The table lists effective hole mass and band gap for 17 crystals of four elements, calculated at the LDA level with VASP. All crystal structures are those relaxed with PBEsol before the present runs. The mean atomic mass needs no calculation of the crystal and is derived from the formula alone.

```
crystal       structure  hole mass (mₑ)  band gap (eV)  mean atomic mass (u)
AlGaHgTe4           I-4             0.2           1.04                   115
Cs2Pb2Br3Cl3       Fmmm             0.1           1.40                   103
Tl2BiAsCl8         Immm             0.5           1.09                    81
HfSnPb2O6          I4mm             0.7           2.33                    81
HfSnPb2O6          P4/m             0.5           2.27                    81
NaLaHf2O6         I-42m             1.1           3.93                    61
NaIBr2O2           Cmcm             1.8           1.93                    57
PbSbAsO6          P-31c             0.6           1.95                    56
KNaLi2Te2          Pmma             0.5           1.92                    55
AlGaInP3         C222_1             0.2           1.44                    51
Li2CdSnS4        Pmn2_1             0.7           1.84                    47
BiSbP2O8             Pm             0.8           3.59                    43
Li2TaNbO6          Amm2             3.2           3.34                    38
ZrHfSi2O8          Amm2             1.4           2.79                    38
SrCaTi2O6          P4mm             1.4           1.73                    32
K2BrClO6            R3m             2.1           4.29                    29
ZnH4SN2            P2_1             0.7           2.96                    16
```

Li2TaNbO6 has the largest effective hole mass in the table (3.2 mₑ), and Cs2Pb2Br3Cl3 has the smallest effective hole mass (0.1 mₑ). In general, the band gap is larger where the effective hole mass is larger. The tendency does not hold for NaIBr2O2 and ZnH4SN2. With a larger effective hole mass (1.8 mₑ against 0.7 mₑ), NaIBr2O2 still has a smaller band gap (1.93 eV against 2.96 eV). The mean effective hole mass is 1.4 mₑ for the 10 crystals that contain oxygen and 0.4 mₑ for all others.